**Density, formation energy, mean nearest-neighbour distance and effective electron mass in crystals of space group Cm that contain oxygen**

This table covers 7 crystals of space group Cm that contain oxygen. It gives their density, formation energy, mean nearest-neighbour distance and effective electron mass, calculated with r2SCAN+D3(BJ)-ATM. The program was the unnamed code.

```
crystal       density (g/cm³)  formation energy (eV/atom)  mean nearest-neighbour distance (Å)  electron mass (mₑ)
Al2SiGeO7                3.88                     -2.7959                                1.694                 0.5
Ga2SiGeO7                4.87                     -2.2398                                1.710                 0.3
Sc2SiGeO7                3.84                     -3.1307                                1.744                 2.2
In2SiGeO7                5.39                     -2.1957                                1.752                 0.3
Mg2Zn3CdO6               5.08                     -1.9587                                1.973                 0.2
MgZn3Cd2O6               5.73                     -1.6549                                1.990                 0.2
CaMg2ZnCd2O6             4.71                     -2.1117                                2.018                 0.3
```

As a rule, the density is lower where the effective electron mass is larger. The rule is not strict. Compare In2SiGeO7 and Mg2Zn3CdO6. The effective electron mass of In2SiGeO7 is larger: 0.3 mₑ against 0.2 mₑ. But its density is higher: 5.39 g/cm³ against 5.08 g/cm³. MgZn3Cd2O6 has the highest density in the table, 5.73 g/cm³. Sc2SiGeO7 has the lowest density, 3.84 g/cm³.